Band gap and volume per atom calculated for crystals that contain calcium

In this example, 6 crystals that contain calcium are compared. Their band gap and volume per atom were calculated with LDA, using SIESTA 5.4.2. It should be kept in mind that the mean atomic mass follows from the formula and is not a result of the calculations.

```
crystal     structure  band gap (eV)  mean atomic mass (u)  volume per atom (Å³)
CaMgF4         P4/mmm            6.3                  23.4                 11.20
Ca3FeN3        P6_3/m            0.0                  31.2                 14.81
CaClF          P4/nmm            5.5                  31.5                 15.90
CaSi2          P4_332            0.0                  32.1                 20.48
Ca4As2S          P3m1            0.0                  48.9                 33.85
CaSn2PbSe6     P4/mmm            0.0                  95.9                 28.50
```

The volume per atom ranges from 11.20 Å³ for CaMgF4 to 33.85 Å³ for Ca4As2S. It can be seen that volume per atom and mean atomic mass mostly rise together: the crystals with a larger volume per atom usually have a higher mean atomic mass. An exception to this tendency is formed by Ca4As2S and CaSn2PbSe6. The volume per atom of Ca4As2S is larger (33.85 Å³ against 28.50 Å³), yet its mean atomic mass (48.9 u) is lower than that of CaSn2PbSe6 (95.9 u).

The band gaps obtained here with LDA are expected to be smaller than measured ones, as is usually the case. LDA usually gives volumes slightly smaller than measured, and therefore densities that are slightly too high.